# Table of density of states near the Fermi level, defect formation energy and maximum shift of a host atom for point defects in crystals that contain palladium

This page collects calculated density of states near the Fermi level, defect formation energy and maximum shift of a host atom for 12 point defects in crystals that contain palladium. The calculations used PBEsol in VASP.

```
crystal     crystal structure                                                defect  DOS within 0.4 eV of the Fermi level (states/eV per atom)  defect formation energy (eV)  max. shift of a host atom (Å)
LaZnPd2              P6_3/mmc                          La vacancy, cell of 31 atoms                                                       0.46                         3.988                           0.39
Nb2PdSe3S3                  –     Se vacancy (site 1 of 3), sheet, cell of 26 atoms                                                       0.32                         2.233                           0.14
FePd                     R-3m                          Pd vacancy, cell of 31 atoms                                                       0.98                         2.092                           0.05
Pd6Si2Ge                P-62m           Pd vacancy (11-fold site), cell of 26 atoms                                                       0.22                         1.580                           0.14
PdRuSi4                  R-3m                   Si-on-Pd antisite, cell of 24 atoms                                                       0.36                         1.540                           0.07
LaPd2Sb2               P4/nmm            Sb vacancy (4-fold site), cell of 29 atoms                                                       0.45                         1.398                           0.13
CoNiPdSi6                P3m1                   Pd-on-Co antisite, cell of 36 atoms                                                       0.24                         1.352                           0.17
NaYPd10                P6/mmm            Pd vacancy (8-fold site), cell of 35 atoms                                                       0.85                         1.334                           0.18
CaPdPb                  P-62m  Pd vacancy (next to 3 Ca and 6 Pb), cell of 26 atoms                                                       0.49                         1.239                           0.18
Y2Pd2Pb                P4/mbm                   Pd-on-Pb antisite, cell of 30 atoms                                                       0.55                         0.330                           0.10
AgPd2Sn2                 P3m1                   Pd-on-Ag antisite, cell of 30 atoms                                                       0.34                        −0.376                           0.12
ZnAl4Pd                  R-3m                   Pd-on-Zn antisite, cell of 24 atoms                                                       0.32                        −1.978                           0.04
```

Knowing the maximum shift of a host atom tells little about the density of states near the Fermi level here. Of all entries, the Pd vacancy in FePd has the highest density of states near the Fermi level, 0.98 states/eV per atom. The Pd vacancy in Pd6Si2Ge has the lowest one, 0.22 states/eV per atom. Averaged over the 3 crystals that contain silicon, the density of states near the Fermi level is 0.27 states/eV per atom. For the rest it is 0.53 states/eV per atom.

The defects are neutral. Their energies are for atoms exchanged with the pure elements.